The numbers below are calculated, not measured: net spin moment per atom and formation energy for 7 crystals of space group Pm, obtained with PBEsol in VASP 6.6.1. Unlike the other columns, the mean atomic mass is simply worked out from the formula.

```
crystal      net moment per atom (μB)  mean atomic mass (u)  formation energy (eV/atom)
GdYH2O4                           0.9                    39                     -2.7322
MnCo2NiB4                         0.1                    34                     -0.4481
Fe2Sb2PS                          0.2                    70                     -0.3518
Fe2Co3Ni6Pt                       1.2                    70                     -0.0422
FeCoNiPd                          1.3                    70                      0.0278
Co2CuAg2Ir7                       0.3                   145                      0.1778
Co3CuAg2Ir6                       0.4                   134                      0.1971
```

If you sort by formation energy, Co3CuAg2Ir6 comes out on top with 0.1971 eV/atom and GdYH2O4 at the bottom with -2.7322 eV/atom. On the whole, mean atomic mass and formation energy rise together here. Where the mean atomic mass is higher, the formation energy is usually higher as well. For GdYH2O4 and MnCo2NiB4, the mean atomic mass is 39 u and 34 u, and the formation energy is -2.7322 eV/atom and -0.4481 eV/atom. Here the crystal with the higher mean atomic mass has the lower formation energy, against the tendency.